Below are 13 crystals with the wurtzite structure with their mean nearest-neighbour distance, density and lattice parameter c, as calculated in SIESTA with PBEsol+D3. The mean atomic mass is not a calculated result. It follows directly from the formula.

\begin{tabular}{lrrrr}
\hline
crystal & mean atomic mass (u) & mean nearest-neighbour distance (Å) & density (g/cm³) & c (Å) \\
\hline
SiC & 20.05 & 1.89 & 3.20 & 5.061 \\
AlN & 20.49 & 1.89 & 3.27 & 4.983 \\
GaN & 41.87 & 1.95 & 6.12 & 5.194 \\
ZnO & 40.69 & 1.96 & 5.79 & 5.160 \\
InN & 64.41 & 2.16 & 6.84 & 5.737 \\
BeTe & 68.31 & 2.41 & 5.27 & 6.471 \\
CdS & 72.23 & 2.50 & 4.95 & 6.638 \\
CdSe & 95.69 & 2.61 & 5.76 & 6.934 \\
InAs & 94.87 & 2.63 & 5.59 & 7.054 \\
GaSb & 95.74 & 2.64 & 5.57 & 7.105 \\
AlSb & 74.37 & 2.66 & 4.23 & 7.151 \\
CdTe & 120.00 & 2.79 & 5.97 & 7.425 \\
HgTe & 164.09 & 2.80 & 8.05 & 7.418 \\
\hline
\end{tabular}

- On the whole, the lattice parameter c and the mean nearest-neighbour distance go up together: a larger lattice parameter c tends to come with a larger mean nearest-neighbour distance.
- GaN and ZnO do not follow this. The lattice parameter c of GaN is larger (5.194 Å versus 5.160 Å), but its mean nearest-neighbour distance of 1.95 Å is smaller than the 1.96 Å of ZnO.
- Down the group, the mean nearest-neighbour distance climbs step by step: CdS 2.50 Å, CdSe 2.61 Å, CdTe 2.79 Å.